## Computed formation energy, density and lattice parameter a across crystals of space group Pmn2_1 that contain carbon

Runs with PET-OMat-S in UPET give the formation energy, density and lattice parameter a of 9 crystals of space group Pmn2_1 that contain carbon shown below.

| crystal | formation energy (eV/atom) | density (g/cm³) | a (Å) |
|---|---|---|---|
| TaVCN | -0.75 | 10.569 | 2.90 |
| Hf2SiC | -0.53 | 10.182 | 3.20 |
| SiCN2 | -0.06 | 3.090 | 2.64 |
| Ru2B3C | 0.03 | 7.748 | 2.81 |
| Ir2B3C | 0.13 | 11.307 | 2.79 |
| Si3C | 0.14 | 2.686 | 3.38 |
| Co2SeC | 0.15 | 7.171 | 2.81 |
| Os2B3C | 0.19 | 12.836 | 2.88 |
| MgGeB2C | 0.31 | 3.404 | 2.85 |

The lattice parameter a is largest for Si3C, at 3.38 Å, and smallest for SiCN2, at 2.64 Å. The table shows no consistent connection between formation energy and lattice parameter a. Splitting the table gives a mean lattice parameter a of 3.07 Å for the 3 crystals that contain silicon and 2.84 Å for the rest.